The table lists the density of states near the Fermi level and work function of 13 films with (110) faces, as calculated with LDA in Quantum ESPRESSO 7.5. The crystal structures had been relaxed with PBEsol before these calculations.

```
crystal        crystal structure                    film  DOS within 0.2 eV of the Fermi level (states/eV per atom)  work function (eV)
CaBi2(110)                  Cmcm                   9.1 Å                                                      0.403               3.005
ZrSi(110)                   Cmcm                  10.5 Å                                                      0.710               3.089
ScN(110)               rock salt                  11.1 Å                                                      0.076               3.494
LaTiSi2(110)              Pmn2_1                  10.1 Å                                                      0.783               3.511
LaYAu2(110)                    –  10 Å, Y at the surface                                                      0.817               3.527
RhPb(110)              CsCl type                  11.7 Å                                                      0.937               4.463
NiW(110)                       –   9 Å, W at the surface                                                      0.916               4.710
CuTe(110)              rock salt                   9.5 Å                                                      0.470               4.905
CdCoIrSi(110)               P4mm                   8.0 Å                                                      0.830               5.036
W(110)                         –   9 Å, W at the surface                                                      0.720               5.074
NiPtSi2(110)                P4mm                   9.2 Å                                                      0.213               5.106
Ni5Pt2W3(110)                  –  9 Å, Pt at the surface                                                      0.986               5.347
BeNi(110)              CsCl type                  11.0 Å                                                      0.405               5.445
```

Within this table, the density of states near the Fermi level and the work function appear to be unrelated.